The band gaps given here for 9 crystals of space group I-42d are calculated values (PBEsol, FLEUR MaX-R8.1). All crystal structures were relaxed beforehand with PBE. The mean atomic mass in the table is determined by the composition alone and is not an output of the calculations. As is usual for PBEsol, the calculated band gaps are expected to be smaller than measured gaps.

```
crystal  band gap (eV)  mean atomic mass (u)
CuInS2           0.000                    61
InCuTe2          0.000                   108
AgGaS2           0.734                    60
ZnSiAs2          0.810                    61
MgCdTe2          1.344                    98
YCuS2            1.345                    54
AlCuS2           1.530                    39
LiBS2            2.367                    20
GaAlN2           2.650                    31
```

For MgCdTe2 and YCuS2, the band gap differs only slightly (1.344 eV against 1.345 eV), whereas the mean atomic mass differs considerably (98 u against 54 u). A larger band gap is mostly accompanied by a lower mean atomic mass in this table.

One deviation concerns MgCdTe2 and AgGaS2: with 1.344 eV against 0.734 eV, MgCdTe2 has the larger band gap, yet its mean atomic mass, 98 u, is higher than the 60 u of AgGaS2. The mean band gap is 0.719 eV over the 4 entries that contain copper and 1.581 eV over all other entries.